The following table gathers the mean nearest-neighbour distance, ionisation energy, electron affinity and minimum direct gap of 8 films that contain silicon. All values come from calculations with LDA, carried out in CP2K 2026.2.

| crystal | crystal structure | film | mean nearest-neighbour distance (Å) | ionisation energy (eV) | electron affinity (eV) | minimum direct gap (eV) |
|---|---|---|---|---|---|---|
| Si3N4(0001) | – | 7 Å, N at the surface | 1.6705 | 6.098 | 4.227 | 1.94 |
| SnSiO4(010) | Cmmm | 9.7 Å | 1.8305 | 7.447 | 5.942 | 1.53 |
| TiSiO4(100) | Cmmm | 9.4 Å | 1.7656 | 7.819 | 7.188 | 0.63 |
| CdSiN2(010) | Pna2_1 | 13.3 Å | 1.8329 | 5.992 | 4.395 | 1.91 |
| SiGeO4(001) | P2_1/c | 4.7 Å | 1.6328 | 8.417 | 3.847 | 4.57 |
| ZrSiO4(001) | – | 8 Å, O at the surface | 1.7272 | 7.721 | 3.713 | 4.07 |
| Si15Sb2N18(0001) | – | 7 Å, Sb at the surface | 1.7891 | 5.479 | 4.082 | 1.40 |
| Si5SnC6(10-10) | P31m | 14.3 Å | 1.8511 | 5.944 | 4.208 | 2.12 |

In most cases, a crystal with a higher ionisation energy has a smaller mean nearest-neighbour distance, though this should be read as a tendency rather than a strict rule. The tendency does not hold for TiSiO4(100) and Si3N4(0001). With a higher ionisation energy (7.819 eV against 6.098 eV), TiSiO4(100) still has a larger mean nearest-neighbour distance (1.7656 Å against 1.6705 Å).